This table gives calculated values of the change in volume per atom and density of states near the Fermi level for 9 point defects in crystals that contain hafnium, obtained with r2SCAN in VASP 6.6.1.

```
crystal     crystal structure                      defect  change in volume (%)  DOS within 0.4 eV of the Fermi level (states/eV per atom)
Hf4CN                    Cmmm                       25% V                 -8.14                                                        0.5
ZrHfCo4Si4             P4/mmm                      25% Ge                  2.01                                                        0.5
HfSi2                    Cmcm  Ge-doped, cell of 30 atoms                  0.43                                                        0.2
Hf4CN3                   Cmmm                    12.5% Zr                  0.65                                                        0.2
Sr2HfCrO6               Fm-3m  Sb-doped, cell of 40 atoms                  2.34                                                        0.2
HfTi3N2                  Amm2  As-doped, cell of 24 atoms                  6.20                                                        0.5
ZrHfTi4N6                C2/m                     16.7% C                  1.24                                                        0.4
Hf3TiAl2C2               P3m1  Nb-doped, cell of 32 atoms                  0.13                                                        0.3
HfTi6N7                I4/mmm                     14.3% S                 10.95                                                        0.4
```

The table shows no clear relation between change in volume per atom and density of states near the Fermi level. The 3 crystals that contain carbon have a mean change in volume per atom of -2.45 %. For the others the mean is 3.86 %. The change in volume per atom ranges from -8.14 % for Hf4CN with 25% V to 10.95 % for HfTi6N7 with 14.3% S.